For this exercise we took 10 crystals of space group Imm2 and calculated their density and volume per atom with PET-OMAD-S+D3(BJ), using UPET. The results are in the table. Unlike the other columns, the mean atomic mass needed no calculation. We worked it out from the formula. It is worth keeping in mind that these calculations said nothing about whether every crystal here can be made. Some are known only on paper.

```
crystal,density (g/cm³),mean atomic mass (u),volume per atom (Å³)
Al2GaP3,3.0,36,19.8
WMo3S8,6.2,61,16.3
Al2In5As6P,5.2,79,25.4
AlIn2Sb2As,5.4,96,29.3
Ga2InAs2P,5.3,73,22.9
In3As2N,6.2,85,22.6
Ga3AsP2,4.7,58,20.3
Al4GaSb5,4.7,79,28.1
AlB2N3,3.5,15,7.2
ZnCd2Se3,5.8,88,25.2
```

Next we compared the volume per atom with the mean atomic mass. Crystals with a larger volume per atom mostly had a higher mean atomic mass as well, though not in every case. Not all crystals followed this. Compared with ZnCd2Se3, Al4GaSb5 had a larger volume per atom, 28.1 Å³ against 25.2 Å³, and still a lower mean atomic mass, 79 u against 88 u. Of all the crystals, AlIn2Sb2As had the largest volume per atom (29.3 Å³), while AlB2N3 had the smallest (7.2 Å³).